Below you will find lattice parameter a, formation energy and density of 11 crystals with the zinc-blende structure. The numbers come from SevenNet-0 calculations run in SevenNet 0.13.0.

```
crystal	a (Å)	formation energy (eV/atom)	density (g/cm³)
RbF	6.2960	-2.56	2.8
HfN	4.9089	-1.52	10.8
LaAs	6.7835	-1.10	4.5
ErAs	6.3938	-1.05	6.2
CdO	5.1479	-1.03	6.3
CuBr	5.6975	-0.33	5.2
PtSi	5.4563	-0.31	9.1
InAs	6.1908	-0.23	5.3
AlSb	6.2309	-0.19	4.1
PtGe	5.6234	-0.11	10.0
SnSb	6.7863	0.01	5.1
```

For lattice parameter a, the range runs from 4.9089 Å for HfN up to 6.7863 Å for SnSb. Sorting by density mostly sorts by lattice parameter a in reverse: crystals with a higher density generally show a smaller lattice parameter a. Compare SnSb with RbF: SnSb has the higher density, 5.1 g/cm³ against 2.8 g/cm³, and still its lattice parameter a is larger, 6.7863 Å against 6.2960 Å. For lattice parameter a, the mean is 6.4560 Å across the 3 crystals that contain arsenic and 5.7684 Å across the others.